Calculated values of the mean nearest-neighbour distance and elastic constant C13 are reported for 13 crystals that contain silicon. All calculations were performed with LAMMPS at the Tersoff level.

```
crystal,mean nearest-neighbour distance (Å),C13 (GPa)
SiC (I-4m2),1.82,154.6
Si9C (R3m),2.21,91.4
Si9Ge (I-4),2.36,71.9
SiC (P6_3mc),1.87,64.5
Si13Ge (R3m),2.35,50.0
Si9Ge (R3m),2.36,49.3
Si7Ge3 (R3m),2.37,44.8
Si9Ge5 (R3m),2.38,43.4
SiGe (P6_3mc),2.39,40.5
SiGe (P-3m1),2.38,40.5
SiGe (P-6m2),2.38,40.4
SiGe (R3),2.39,40.4
Si5Ge9 (R3m),2.40,37.3
```

In most cases, the mean nearest-neighbour distance is smaller where the elastic constant C13 is higher. One counterexample is found in SiGe (P6_3mc), whose elastic constant C13 is higher than that of SiGe (P-6m2) (40.5 GPa against 40.4 GPa) while its mean nearest-neighbour distance is larger (2.39 Å against 2.38 Å).